The band gaps of 15 crystals of space group R3m that contain germanium were calculated with rSCAN, using VASP, and are collected in the table. The calculations used structures previously relaxed with PBEsol. The mean atomic mass is not a result of the calculations but follows directly from the chemical formula.

```
crystal     mean atomic mass (u)  band gap (eV)
ZnGeN2                      41.5           0.00
GeSnSeC                     70.6           0.00
CdGeN2                      53.3           0.00
SiGe6Sn3                    82.0           0.00
SnGeSiC                     57.9           0.00
SiGe2Pb                     95.1           0.00
Si2GeSn                     61.9           0.15
GeSn4Te4Se                 113.7           0.18
Cs2GeI3Cl3                  91.7           0.52
GePb4Te4Se                 149.1           0.65
Si9Ge5                      44.0           0.73
Sr4GeTe4Se                 101.2           1.31
ZrGe2N4                     41.8           1.31
Si7GeC8                     22.8           1.90
ZrTiGe2O6                   38.0           2.68
```

A mean band gap of 0.07 eV is found for the 5 crystals that contain tin, against 0.91 eV for the rest. Sorting the crystals by band gap does not produce any clear ordering in mean atomic mass. It should be kept in mind that such calculations do not show whether every crystal listed can be made. Some have so far been described only on paper.